Calculations with PET-OMat-S in UPET gave the shear modulus and density of 13 crystals that contain antimony, which are listed in the table.

| crystal | structure | shear modulus (GPa) | density (g/cm³) |
|---|---|---|---|
| In5Sb2As2P | Cm | 23.3 | 5.25 |
| Ga7Sb4P3 | Imm2 | 33.4 | 4.90 |
| Ga4SbAs2P | Pc | 37.9 | 4.94 |
| Al4SbAs3 | P3m1 | 34.4 | 3.75 |
| NaSc3HgSb3As | R3m | 10.7 | 4.59 |
| MnNi2Sb | Pm-3m | 26.4 | 8.50 |
| AlSb2P3 | P-3m1 | 42.7 | 4.95 |
| CaFeSbF | P4/nmm | 26.5 | 5.41 |
| Ga5SbAs4 | R3m | 35.5 | 5.11 |
| Al2Ga3Sb2As3 | R3m | 32.4 | 4.62 |
| Fe3NiSb3As5 | Pm | 55.4 | 7.61 |
| ZrTi3Co4Sb4 | P-43m | 74.5 | 7.55 |
| Ga5SbAs2P2 | I-4m2 | 38.7 | 4.77 |

No clear connection between the shear modulus and the density appeared in these data. With almost equal shear moduli, 26.4 GPa for MnNi2Sb and 26.5 GPa for CaFeSbF, the two crystals still differed clearly in density: 8.50 g/cm³ against 5.41 g/cm³. The highest shear modulus in the table belonged to ZrTi3Co4Sb4 (74.5 GPa), the lowest to NaSc3HgSb3As (10.7 GPa).